## On the distance to the site's neighbours and change in volume per atom of point defects in crystals that contain tin

What follows is a table of 9 point defects in crystals that contain tin together with their distance to the site's neighbours and change in volume per atom. The values are not measured but calculated, using PBEsol as implemented in the unnamed plane-wave code.

| crystal | crystal structure | defect | mean distance to neighbours (Å) | change in volume (%) |
|---|---|---|---|---|
| CoSn2 | I4/mcm | Bi-doped, cell of 24 atoms | 3.1599 | 1.22 |
| SnSe | rock salt | 12.5% Bi | 2.9913 | 0.78 |
| Au5Sn | R32 | 25% Pt | 2.8786 | −1.74 |
| Cu2ZnSnS4 | I-4 | 12.5% I | 2.7907 | 5.96 |
| Ge3Sn | P3m1 | 11.1% Sb | 2.6495 | 0.33 |
| CdCu2SnTe2S2 | Fmm2 | 20% Ga | 2.5003 | −0.40 |
| Cu2ZnSnSe4 | I-42m | Nb-doped, cell of 40 atoms | 2.4661 | −0.64 |
| SnO2 | P4_2/mnm | Ag-doped, cell of 24 atoms | 2.0698 | 0.22 |
| ZnSnO3 | R-3 | 12.5% Ta | 2.0082 | 0.83 |

The changes in volume per atom range from −1.74 % for Au5Sn with 25% Pt up to 5.96 % for Cu2ZnSnS4 with 12.5% I. The distance to the site's neighbours and the change in volume per atom of these crystals do not appear to be related in any clear way. A mean change in volume per atom of 2.05 % is found for the 3 crystals that contain zinc, and of 0.07 % for the rest.